### Summary: band gap and volume per atom of crystals that contain fluorine

The table lists the band gap and volume per atom of 7 crystals that contain fluorine, which I calculated with PBE+D3 in CP2K 2026.2.

```
crystal,band gap (eV),volume per atom (Å³)
GaCuF4 (Cmmm),0.0,12.65
CaMgF4 (Cmmm),6.6,13.87
BiPF10 (P-1),1.8,15.10
BaSrI2F2 (R-3m),2.5,32.79
AlPbS2F (P4/mmm),0.3,17.78
CdHgBiF (P-6m2),0.0,29.55
KZnF3 (cubic perovskite),3.7,14.10
```

For CaMgF4 the volume per atom is 13.87 Å³ and the band gap 6.6 eV. For KZnF3 the volume per atom is similar at 14.10 Å³, but the band gap is clearly different at 3.7 eV. The volume per atom and the band gap do not appear to be related in any clear way here.